Below are the maximum atomic spin moment and gap between filled and empty levels of 8 point defects in crystals that contain lutetium, all calculated in VASP 6.6.1 at the r2SCAN level.

| crystal | crystal structure | defect | max. spin moment of an atom (μB) | gap between filled and empty levels (eV) |
|---|---|---|---|---|
| LuAlO3 | R3c | 25% Cd | 0.110 | 0.0 |
| LuScAl2O6 | P-3m1 | Cl-doped, cell of 30 atoms | 0.241 | 0.0 |
| Lu3GaO6 | R-3 | Pb-doped, cell of 40 atoms | 0.267 | 0.4 |
| NaLuS2 | R-3m | Bi-doped, cell of 28 atoms | 0.326 | 0.0 |
| LuAsO4 | I4_1/amd | As vacancy, cell of 47 atoms | 0.353 | 1.0 |
| LuAl2BiO6 | R3 | Sn-doped, cell of 40 atoms | 0.366 | 0.7 |
| LuNbO4 | P2/c | Lu vacancy, cell of 23 atoms | 0.451 | 0.6 |
| LuYTa2O8 | C2 | middle pair of N dopants, cell of 24 atoms | 1.112 | 1.0 |

Mean gap between filled and empty levels: 0.2 eV for the 3 crystals that contain aluminium, 0.6 eV for the rest. Crystals with a larger gap between filled and empty levels mostly have a larger maximum atomic spin moment as well. The As vacancy in LuAsO4 goes against this: its gap between filled and empty levels is larger than that of the Lu vacancy in LuNbO4 (1.0 eV against 0.6 eV), yet its maximum atomic spin moment is smaller (0.353 μB against 0.451 μB).